**Crystals that contain rhenium: calculated longitudinal speed of sound and density**

This entry collects longitudinal speed of sound and density for 13 crystals that contain rhenium. The values come from PET-MAD-S 1.6 calculations carried out in UPET.

| crystal | longitudinal speed of sound (km/s) | density (g/cm³) |
|---|---|---|
| CsRe2BiO8 (P-3m1) | 2.219 | 5.166 |
| CsReN2F2 (C2/c) | 2.861 | 5.482 |
| ZrHfRe4 (P6_3mc) | 3.620 | 16.285 |
| Re3MoTe4S4 (R3m) | 3.700 | 8.300 |
| ZrHf3Re8 (P3m1) | 3.724 | 17.117 |
| HfVRe (Imma) | 4.318 | 13.921 |
| ReGe2 (C2/m) | 4.683 | 11.320 |
| VPtIrRe (Pmm2) | 4.870 | 18.339 |
| YRe2GeC (Cmcm) | 4.966 | 11.395 |
| Y2Re4SiGeC2 (Amm2) | 5.083 | 11.068 |
| ReMoO6 (P4mm) | 6.929 | 5.830 |
| ReWMoO9 (P3m1) | 7.729 | 6.269 |
| Re2MoO9 (P-3m1) | 7.837 | 6.379 |

The longitudinal speed of sound is highest for Re2MoO9, at 7.837 km/s, and lowest for CsRe2BiO8, at 2.219 km/s. Knowing the density of a crystal in this set gives little indication of its longitudinal speed of sound. Averaged over the 4 crystals that contain molybdenum, the longitudinal speed of sound is 6.549 km/s, compared with 4.038 km/s for the others.